We calculated the distance to the site's neighbours, substitution energy and change in volume per atom for 12 point defects in crystals that contain oxygen and collected the results in the table below. The method was MACE-MPA-0, and the program was MACE.

```
crystal    crystal structure                      defect  mean distance to neighbours (Å)  substitution energy (eV)  change in volume (%)
SiO2                P4_2/mnm  Al-doped, cell of 48 atoms                             1.88                    -0.049                 0.290
Mg4ZnO5                 R-3m  Al-doped, cell of 40 atoms                             2.00                    -1.260                 0.146
TiZn2O4               P4_322  Zr-doped, cell of 28 atoms                             2.11                    -0.371                 2.509
AlGa3O6                   R3  Pb-doped, cell of 40 atoms                             2.19                     6.977                 4.582
ZnAl2O4               spinel   P-doped, cell of 28 atoms                             2.23                     7.657                 4.730
AlAgO2                Pna2_1   S-doped, cell of 32 atoms                             2.25                     2.741                 3.167
Al2O3                    R-3   P-doped, cell of 40 atoms                             2.28                     9.057                 4.713
HfIrRu2O8               Immm  As-doped, cell of 24 atoms                             2.33                     4.629                 4.505
La2MgHfO6             P2_1/c   S-doped, cell of 40 atoms                             2.36                     4.047                 2.805
Sr4As2O               I4/mmm  Ca-doped, cell of 35 atoms                             2.70                     0.212                -0.553
Ba3SnO                 Pm-3m   S-doped, cell of 40 atoms                             2.96                     2.550                 3.621
Ba2ZrO4               I4/mmm  Cs-doped, cell of 35 atoms                             3.08                     3.216                 0.438
```

The substitution energy was highest for P-doped Al2O3 at 9.057 eV and lowest for Al-doped Mg4ZnO5 at -1.260 eV. The change in volume per atom and the substitution energy tended to move together. Crystals whose change in volume per atom was larger mostly had a substitution energy that was higher. The trend did not hold for every pair. Zr-doped TiZn2O4 had the larger change in volume per atom (2.509 % against -0.553 %), yet its substitution energy (-0.371 eV) was lower than that of Ca-doped Sr4As2O (0.212 eV). Among the crystals, 4 contain aluminium. Their mean substitution energy was 6.608 eV, while the others had a mean substitution energy of 1.622 eV.

We kept every defect neutral, and we calculated the defect energies for atoms exchanged with the pure elements.